**Calculated formation energy and elastic constant C44 for crystals that contain niobium**

The table below lists the formation energy and elastic constant C44 of 10 crystals that contain niobium. I calculated all values with PET-OMAD-S in UPET 0.3.1.

```
crystal             formation energy (eV/atom)  C44 (GPa)
NbIr3 (Cu3Au type)                      -0.605        233
Ta5NbC6 (P-3m1)                         -0.680        203
Hf2TiNbN4 (R3m)                         -1.742        193
Zr2Nb2MoN5 (R3m)                        -1.303        160
NbVCN (P3m1)                            -0.793        159
Nb2SiAs (P6_3/mmc)                      -0.515        135
NbAl5 (P6_322)                          -0.234        102
NbAl5 (R-3c)                            -0.242         98
TiNbAl10 (R-3)                          -0.225         85
NbAu7 (Im-3m)                            0.135         49
```

The elastic constant C44 and the formation energy largely move against each other: the higher the one, the lower the other, as a rule. The rule does not hold for NbIr3 compared with Zr2Nb2MoN5. Its elastic constant C44 is higher (233 GPa versus 160 GPa), but its formation energy is higher (-0.605 eV/atom versus -1.303 eV/atom). Averaging the formation energy gives -1.279 eV/atom for the 3 crystals that contain nitrogen and -0.338 eV/atom for all the others.